# Calculated lattice parameter a, density and shear modulus of crystals of space group Aem2

Consider the following 9 crystals of space group Aem2. Their lattice parameter a, density and shear modulus were calculated using SevenNet 0.13.0 at the SevenNet-l3i5 level, and the results are given in the table.

| crystal | a (Å) | density (g/cm³) | shear modulus (GPa) |
|---|---|---|---|
| La2TeSO2 | 6.06 | 5.91 | 28.31 |
| TaNbW2Mo2 | 6.44 | 13.78 | 56.77 |
| BaTiSnPbO6 | 7.83 | 6.51 | 31.82 |
| GaCuHg2S4 | 8.13 | 6.05 | 19.27 |
| CdGeAs2 | 8.47 | 5.24 | 15.66 |
| AlGaAg2Se4 | 8.50 | 5.04 | 13.94 |
| ZnCu2GeTe4 | 8.59 | 5.70 | 15.38 |
| Cu2HgSnTe4 | 8.87 | 6.39 | 13.94 |
| Mg6BiSbAs2 | 9.28 | 3.79 | 17.37 |

The shear modulus and the lattice parameter a broadly move in opposite directions: the crystals with a higher shear modulus are, for the most part, those with a smaller lattice parameter a. Compare Mg6BiSbAs2 with AlGaAg2Se4: Mg6BiSbAs2 has the higher shear modulus, 17.37 GPa as against 13.94 GPa, and yet its lattice parameter a (9.28 Å) is larger than that of AlGaAg2Se4 (8.50 Å).